**Calculated distance to the site's neighbours and change in volume per atom of point defects in crystals that contain phosphorus**

Here are 10 point defects in crystals that contain phosphorus with their distance to the site's neighbours and change in volume per atom, all calculated with r2SCAN in VASP.

| crystal | crystal structure | defect | mean distance to neighbours (Å) | change in volume (%) |
|---|---|---|---|---|
| Nb2AsP | Cm | 5.56% Hf | 2.6279 | 0.6 |
| Nb4AsP3 | C2 | 8.33% Si | 2.6043 | 0.4 |
| NbP | I4_1md | 10% Se | 2.5983 | 1.0 |
| Ga3In3Sb5P | Pm | 20% Si | 2.5670 | -4.5 |
| TaP | I4_1md | 5.56% Nb | 2.5347 | 0.1 |
| PdP2 | Pa-3 | 25% Ag | 2.5053 | 3.5 |
| Be2SiGeP4 | I-4 | Sn-doped, cell of 32 atoms | 2.4720 | 2.3 |
| TaWMo2P4 | Amm2 | 12.5% S | 2.4718 | 0.0 |
| MgCuP | Pnma | Ni-doped, cell of 24 atoms | 2.3781 | -1.3 |
| Al3PN2 | P3m1 | 25% C | 1.9411 | 0.9 |

Sorting by change in volume per atom does not bring the distance to the site's neighbours into any clear order in this set. The crystals that contain niobium (3 of them) have a mean distance to the site's neighbours of 2.6102 Å, the others one of 2.4100 Å. Of all the crystals here, Nb2AsP with 5.56% Hf comes out with the largest distance to the site's neighbours (2.6279 Å), while Al3PN2 with 25% C has the smallest (1.9411 Å).